## Worked example: mean nearest-neighbour distance and surface energy of films with (100) faces

A table of 7 films with (100) faces is given below, with the mean nearest-neighbour distance and surface energy of each. These quantities were computed with PET-MAD-S 1.6, and UPET was used for the calculations.

```
crystal	crystal structure	film	mean nearest-neighbour distance (Å)	surface energy (J/m²)
Ta2CN(100)	Imm2	7.4 Å	2.132	3.3
Al4CuRh(100)	I422	12.0 Å	2.491	1.7
TiPdSi2(100)	Pmn2_1	3.9 Å	2.436	1.4
LaCu2Ge2(100)	I4/mmm	6.3 Å	2.559	1.4
ZrTe(100)	Pnma	3.7 Å	2.869	1.3
Na2LiTe3(100)	Cmcm	21.1 Å	3.035	0.3
MgHg4Te5(100)	I-4m2	4.6 Å	2.759	0.2
```

For Na2LiTe3(100), the mean nearest-neighbour distance is largest in the table, at 3.035 Å. For Ta2CN(100), it is smallest, at 2.132 Å. It can be seen that surface energy and mean nearest-neighbour distance mostly run in opposite directions: the crystals with a higher surface energy usually have a smaller mean nearest-neighbour distance. The trend does not hold everywhere. Compared with TiPdSi2(100), Al4CuRh(100) has a higher surface energy (1.7 J/m² against 1.4 J/m²), but its mean nearest-neighbour distance is larger (2.491 Å against 2.436 Å).